Calculated ionisation energy, electron affinity and band gap of films with (010) faces that contain selenium

This table gives ionisation energy, electron affinity and band gap for 7 films with (010) faces that contain selenium. None of these values are measured. They come from PBEsol calculations carried out in SIESTA.

```
crystal,crystal structure,film,ionisation energy (eV),electron affinity (eV),band gap (eV)
SiSe2O6(010),P2_1/c,6.5 Å,7.351,5.053,2.3
ZrHfSeO3(010),–,"10 Å, Se at the surface",6.564,4.679,1.9
TaSeN(010),P2_1/c,5.7 Å,6.009,5.520,0.5
Ga2Se3(010),Cc,5.8 Å,5.464,4.076,1.4
HfPt2TeSe5(010),Cm,3.8 Å,5.336,4.850,0.5
PdSeS(010),P2_1/c,5.8 Å,5.196,4.658,0.5
Cu2GeSe3(010),Cc,11.7 Å,5.002,4.772,0.2
```

- Looking at the ionisation energy column, the largest value is 7.351 eV for SiSe2O6(010) and the smallest is 5.002 eV for Cu2GeSe3(010).
- Crystals with a larger band gap mostly have a higher ionisation energy as well, though this is a tendency and not a strict rule.
- Compare Ga2Se3(010) with TaSeN(010). Although Ga2Se3(010) has the larger band gap (1.4 eV versus 0.5 eV), its ionisation energy of 5.464 eV is lower than the 6.009 eV of TaSeN(010).